Table of band gap and ionisation energy, films that contain silicon

Calculations with LDA in Quantum ESPRESSO 7.5 were carried out for 15 films that contain silicon. The table gives the resulting band gap and ionisation energy.

| crystal | crystal structure | film | band gap (eV) | ionisation energy (eV) |
|---|---|---|---|---|
| SiO2(110) | rutile | 14.7 Å | 3.965 | 8.154 |
| HfSiO4(110) | I4_1/amd | 6.9 Å | 4.296 | 8.141 |
| Si4SO7(110) | – | 12 Å, S at the surface | 2.963 | 7.229 |
| Si15P2N18(0001) | – | 7 Å, P at the surface | 1.423 | 6.049 |
| ZnSiAsP(11-20) | R3m | 3.8 Å | 1.360 | 5.867 |
| LiSi2N3(110) | Cmc2_1 | 13.7 Å | 3.626 | 5.838 |
| Sc2TiSiO7(010) | Cm | 4.3 Å | 3.269 | 5.645 |
| MgSiO3(10-11) | R-3 | 3.9 Å | 2.904 | 5.562 |
| Si15As2N18(0001) | – | 7 Å, As at the surface | 1.196 | 5.528 |
| Si3Ge(11-20) | P3m1 | 5.8 Å, H-capped | 2.020 | 5.280 |
| Si2Ge2SnC(11-20) | P3m1 | 3.8 Å | 0.587 | 5.120 |
| SiC(10-10) | wurtzite | 13.3 Å, H-capped | 2.458 | 5.116 |
| SiGe3(10-10) | P6_3mc | 6.8 Å, H-capped | 0.984 | 4.677 |
| Si2Ge3Sn(010) | Imm2 | 12.0 Å, H-capped | 0.513 | 4.269 |
| Y2Ni2SiTe(11-20) | R3m | 8.6 Å | 0.173 | 3.491 |

On the whole, the ionisation energy is higher where the band gap is larger, though the tendency is not strict. The tendency does not hold for Sc2TiSiO7(010) and Si15P2N18(0001). Although the band gap of Sc2TiSiO7(010) is larger (3.269 eV, compared with 1.423 eV), its ionisation energy of 5.645 eV is lower than the 6.049 eV of Si15P2N18(0001). The comparison of MgSiO3(10-11) with ZnSiAsP(11-20) gives one more exception. MgSiO3(10-11) has the larger band gap (2.904 eV, against 1.360 eV for ZnSiAsP(11-20)), while its ionisation energy of 5.562 eV is nonetheless lower than the 5.867 eV found for ZnSiAsP(11-20).